I calculated the change in volume per atom and distance to the site's neighbours of 17 point defects in crystals that contain aluminium with PET-OMAD-S, using UPET, and the table lists the results.

```
crystal      crystal structure                      defect  change in volume (%)  mean distance to neighbours (Å)
Sc6AlInC2               P4/mmm  Ti-doped, cell of 30 atoms                −1.257                            2.120
Y2ScAlN4                   R3m                    8.33% Ti                −1.901                            2.181
Al2GaN3                   Pmmm  Pb-doped, cell of 48 atoms                 3.509                            2.220
Sc5Al2N7                  R-3m                     4.76% O                −0.035                            2.225
Sc4Al2InN7                 R3m                     14.3% O                −0.201                            2.240
AlIn6As2P5                 R3m                    5.56% Si                −1.437                            2.330
Al3Ga3SbAs5               P3m1                    11.1% Si                −0.210                            2.412
AlInP2                    P3m1  Mg-doped, cell of 32 atoms                 0.986                            2.509
BaAl9Fe2                P6/mmm                      25% Cu                 0.719                            2.516
Al4Cu15                 P4/mmm                    12.5% Zn                −0.168                            2.563
Al3GaNi4                P4/mmm                    8.33% In                 1.834                            2.583
Al2GaAs2P                   Cm                    11.1% Te                 1.280                            2.656
TiAl4Cu                 I4/mmm                    6.25% Ge                −0.548                            2.656
Al5AsP4                    I-4  Te-doped, cell of 40 atoms                 1.044                            2.663
TiAl3               Cu3Au type  Si-doped, cell of 64 atoms                −0.358                            2.764
Li3Al2                    R-3m                    7.14% Zn                −0.718                            2.887
AlAuTe2                    R3m  Hg-doped, cell of 28 atoms                 0.558                            2.900
```

No crystal here exceeds the distance to the site's neighbours of Hg-doped AlAuTe2, which is 2.900 Å, and none falls below that of Ti-doped Sc6AlInC2, which is 2.120 Å. Knowing the change in volume per atom of a crystal in this table tells little about its distance to the site's neighbours. I compared the 4 crystals that contain scandium with the remainder. Their mean distance to the site's neighbours is 2.192 Å, that of the others 2.589 Å.